## Crystals of two elements, calculated entropy at 298 K and Debye temperature

This table gives 14 crystals of two elements with their entropy at 298 K and Debye temperature, calculated in UPET 0.3.1 with PET-OMAD-S.

| crystal | entropy at 298 K (J/(K·mol of atoms)) | elastic Debye temperature (K) |
|---|---|---|
| VP (NiAs type) | 19 | 675 |
| NbP2 (C2/m) | 22 | 532 |
| TcSi (P2_13) | 24 | 504 |
| Ni3Sn (Cu3Au type) | 31 | 418 |
| TiGa (P4/mmm) | 30 | 413 |
| V2In (I4/mmm) | 30 | 398 |
| MgCu2 (cubic Laves) | 32 | 374 |
| V3Au (Pm-3n) | 31 | 359 |
| CdP4 (P2_1/c) | 30 | 296 |
| ZnTe (zinc blende) | 41 | 222 |
| AuPd (P4/mmm) | 40 | 203 |
| LuAu (CsCl type) | 55 | 185 |
| LuHg (CsCl type) | 54 | 170 |
| RbI (rock salt) | 60 | 107 |

Debye temperature is highest for VP (675 K) and lowest for RbI (107 K). A higher entropy at 298 K generally goes with a lower Debye temperature here, though not in every case. One exception: the entropy at 298 K of Ni3Sn is higher than that of CdP4, 31 J/(K·mol of atoms) against 30 J/(K·mol of atoms), yet its Debye temperature, 418 K, is higher than 296 K. Crystals that contain phosphorus (3 of them) average 501 K in Debye temperature. The others average 305 K.